# Maximum shift of a host atom and defect formation energy of point defects in crystals that contain tin

Calculations with MACE-MPA-0+D3(BJ) in MACE 0.3.16 were performed for 9 point defects in crystals that contain tin, and the resulting maximum shift of a host atom and defect formation energy are collected in the table below.

\begin{tabular}{lrrrr}
\hline
crystal & crystal structure & defect & max. shift of a host atom (Å) & defect formation energy (eV) \\
\hline
RbKSn2O3 & R-3m & K vacancy, cell of 27 atoms & 0.15 & 2.1 \\
HfSnO4 & Cmmm & O vacancy (next to 1 Hf and 2 Sn), +3\% biaxial strain in the (001) plane, cell of 23 atoms & 0.21 & 4.6 \\
TiSnS4 & P3m1 & S-on-Sn antisite, cell of 24 atoms & 0.13 & 2.9 \\
ZrPdSn & half-Heusler & Sn vacancy, cell of 23 atoms & 0.02 & 4.3 \\
HfSn3SeS7 & R3m & S vacancy (site 2 of 3), cell of 23 atoms & 0.52 & 1.8 \\
CdSnO3 & R32 & Sn vacancy, cell of 29 atoms & 0.25 & 10.0 \\
SnO2 & Cmmm & O vacancy (site 1 of 2), −2.4\% biaxial strain in the (110) plane, cell of 23 atoms & 0.16 & 4.5 \\
ZrSnS4 & P3m1 & Sn vacancy, cell of 23 atoms & 1.18 & 4.2 \\
Ge3Sn3N8 & R-3m & Ge-on-Sn antisite, cell of 28 atoms & 0.10 & -0.3 \\
\hline
\end{tabular}

The values of the maximum shift of a host atom and of the defect formation energy show no evident relation to each other in this table. For the 3 crystals that contain sulfur, the mean maximum shift of a host atom is 0.61 Å. For the remaining crystals it is 0.15 Å. The Sn vacancy in ZrSnS4 is found to have the largest maximum shift of a host atom in the table (1.18 Å), while the Sn vacancy in ZrPdSn has the smallest (0.02 Å).

Defect energies are for neutral defects, with atoms exchanged with the pure elements.